Crystals of the CdI2 type that contain selenium and their formation energy and lattice parameter a

The table holds 8 crystals of the CdI2 type that contain selenium. It lists their formation energy and lattice parameter a. VASP was used to compute these with r2SCAN+D3(BJ).

\begin{tabular}{lrr}
\hline
crystal & formation energy (eV/atom) & a (Å) \\
\hline
MgSe2 & -0.52 & 4.0563 \\
SnSe2 & -0.44 & 3.8257 \\
ZrSe2 & -1.58 & 3.7856 \\
HfSe2 & -1.57 & 3.7441 \\
PtSe2 & -0.45 & 3.7317 \\
TiSe2 & -1.31 & 3.5348 \\
TaSe2 & -0.90 & 3.4861 \\
SiSe2 & -0.39 & 3.4778 \\
\hline
\end{tabular}

The highest formation energy belongs to SiSe2, with -0.39 eV/atom. The lowest belongs to ZrSe2, with -1.58 eV/atom. The formation energy and the lattice parameter a seem unrelated in this set. The series TiSe2 -1.31 eV/atom, ZrSe2 -1.58 eV/atom, HfSe2 -1.57 eV/atom replaces one element by the next in its group. The formation energy shows no steady direction.